Formation energy and density computed for a set of crystals that contain tellurium

We calculated the formation energy and density of 11 crystals that contain tellurium with PBE+D3(BJ). The runs were done in GPAW. The table below collects the results.

\begin{tabular}{lrr}
\hline
crystal & formation energy (eV/atom) & density (g/cm³) \\
\hline
GaIn2Te4 (P3m1) & -0.199 & 5.813 \\
TaTe2 (P6\_3mc) & -0.337 & 9.603 \\
HfMoTe4 (Pmn2\_1) & -0.419 & 8.475 \\
Pt2TeSeS2 (Cm) & -0.386 & 9.336 \\
Nb4Te3Se2S3 (Pm) & -0.828 & 6.476 \\
GaSbTe2S (R3m) & -0.245 & 6.125 \\
Bi4AsTe3SeBr (Cm) & -0.247 & 7.730 \\
VSbTe4 (P6\_3/mmc) & -0.079 & 7.043 \\
Hg2Sb2Te5 (P-3m1) & -0.108 & 8.046 \\
NbTeS (P3m1) & -0.791 & 6.468 \\
NbTe2 (P6\_3/mmc) & -0.457 & 7.802 \\
\hline
\end{tabular}

The formation energy and the density show no clear relation in this table. The density reaches its maximum of 9.603 g/cm³ for TaTe2. Its minimum, 5.813 g/cm³, belongs to GaIn2Te4. With formation energies of -0.245 eV/atom and -0.247 eV/atom, GaSbTe2S and Bi4AsTe3SeBr are almost equal in formation energy. Their densities, 6.125 g/cm³ and 7.730 g/cm³, are well apart.